# Results for sheets that contain bismuth: electron affinity, ionisation energy and minimum direct gap

The electron affinity, ionisation energy and minimum direct gap in this table rest on calculations with r2SCAN+D3(BJ) in VASP 6.6.1 and cover 9 sheets that contain bismuth. The crystal structures come from an earlier relaxation with a different method, PBE+D3(BJ).

\begin{tabular}{lrrrr}
\hline
crystal & form & electron affinity (eV) & ionisation energy (eV) & minimum direct gap (eV) \\
\hline
Bi2S2O & single layer & 3.961 & 5.13 & 1.169 \\
LaBiS2O & single layer & 4.150 & 5.28 & 1.131 \\
Bi2Te3 & single layer & 4.234 & 5.60 & 1.498 \\
Bi2Te2Se & 3 layers & 4.559 & 5.10 & 0.542 \\
BiSbBr6 & 2 layers & 4.181 & 6.91 & 2.755 \\
Bi2S3 & parallel, S over Bi & 5.212 & 6.31 & 1.099 \\
Bi2Se3 & single layer & 4.945 & 6.21 & 1.570 \\
Bi2TeSe2 & single layer & 4.631 & 6.16 & 1.730 \\
LiBiCl4 & single layer & 4.449 & 7.76 & 3.590 \\
\hline
\end{tabular}

- In most pairs of crystals, the one with the larger minimum direct gap also has the higher ionisation energy.
- Against the trend, the ionisation energy of Bi2Te3 is lower than that of Bi2S3, 5.60 eV against 6.31 eV, although its minimum direct gap is larger, 1.498 eV against 1.099 eV.
- The table places LiBiCl4 at the top in minimum direct gap with 3.590 eV and Bi2Te2Se at the bottom with 0.542 eV.